Crystals that contain gallium and their calculated static permittivity, formation energy and electronic permittivity

For 15 crystals that contain gallium, the static permittivity, formation energy and electronic permittivity listed here were obtained from calculations with PBE, carried out in VASP 6.6.1.

| crystal | structure | static relative permittivity | formation energy (eV/atom) | electronic relative permittivity |
|---|---|---|---|---|
| GaP | zinc blende | 13 | −0.4231 | 10.64 |
| AlGa3P4 | P-43m | 12 | −0.4732 | 9.95 |
| AlGaInP3 | Cm | 13 | −0.4075 | 9.89 |
| ScGaN2 | C2/m | 132 | −0.9063 | 9.77 |
| Al2Ga3P5 | I-4m2 | 12 | −0.5051 | 9.58 |
| YGaN2 | R-3m | 63 | −0.7650 | 9.14 |
| ScAlGaN3 | Imm2 | 79 | −0.9652 | 8.03 |
| GaN | zinc blende | 11 | −0.4619 | 6.13 |
| Sc2AlGaN4 | Pm | 13 | −1.2454 | 6.13 |
| YAl2GaN4 | P3m1 | 11 | −1.0364 | 5.95 |
| AlGa5N6 | P3m1 | 10 | −0.6198 | 5.68 |
| ScAl2GaN4 | P3m1 | 11 | −1.1710 | 5.58 |
| GaInO3 | R3c | 16 | −1.6617 | 4.91 |
| MgGaInO4 | R3m | 10 | −2.0115 | 4.05 |
| K2GaAgF6 | Fm-3m | 19 | −2.4197 | 2.33 |

- Of the crystals in the table, GaP has the highest electronic permittivity, at 10.64, and K2GaAgF6 the lowest, at 2.33.
- In general, a higher electronic permittivity is accompanied by a higher formation energy, though the relation is not strict.
- An exception is found in ScGaN2 and GaN. The electronic permittivity of ScGaN2 is higher (9.77 against 6.13), but its formation energy, at −0.9063 eV/atom, is lower than that of GaN, at −0.4619 eV/atom.
- The 4 crystals that contain phosphorus have a mean electronic permittivity of 10.02, while the remaining crystals have a mean of 6.15.